# Table of calculated electron mean free path at 300 K and density of states near the Fermi level for crystals of space group Fd-3m

For 7 crystals of space group Fd-3m, the electron mean free path at 300 K and density of states near the Fermi level were calculated with PBEsol. The calculations were performed with the unnamed plane-wave code, and the results are collected in the table.

```json
[
  {"crystal": "TiW", "electron mean free path at 300 K (nm)": 2.4, "DOS within 0.2 eV of the Fermi level (states/eV per atom)": 1.5},
  {"crystal": "VW", "electron mean free path at 300 K (nm)": 9.0, "DOS within 0.2 eV of the Fermi level (states/eV per atom)": 0.9},
  {"crystal": "NaAu", "electron mean free path at 300 K (nm)": 10.0, "DOS within 0.2 eV of the Fermi level (states/eV per atom)": 0.3},
  {"crystal": "TaW", "electron mean free path at 300 K (nm)": 11.4, "DOS within 0.2 eV of the Fermi level (states/eV per atom)": 0.7},
  {"crystal": "NaIn", "electron mean free path at 300 K (nm)": 11.9, "DOS within 0.2 eV of the Fermi level (states/eV per atom)": 0.2},
  {"crystal": "LiAl", "electron mean free path at 300 K (nm)": 12.3, "DOS within 0.2 eV of the Fermi level (states/eV per atom)": 0.2},
  {"crystal": "LiCd", "electron mean free path at 300 K (nm)": 13.3, "DOS within 0.2 eV of the Fermi level (states/eV per atom)": 0.3}
]
```

The electron mean free path at 300 K is longest for LiCd (13.3 nm) and shortest for TiW (2.4 nm). Where the density of states near the Fermi level is higher, the electron mean free path at 300 K is mostly shorter. This trend is not followed by LiCd and NaIn. For LiCd, the density of states near the Fermi level is 0.3 states/eV per atom and the electron mean free path at 300 K is 13.3 nm, while for NaIn they are 0.2 states/eV per atom and 11.9 nm. Thus the density of states near the Fermi level of LiCd is higher, but its electron mean free path at 300 K is longer. The 3 crystals that contain tungsten have a mean electron mean free path at 300 K of 7.6 nm, whereas the mean for the remaining crystals is 11.9 nm.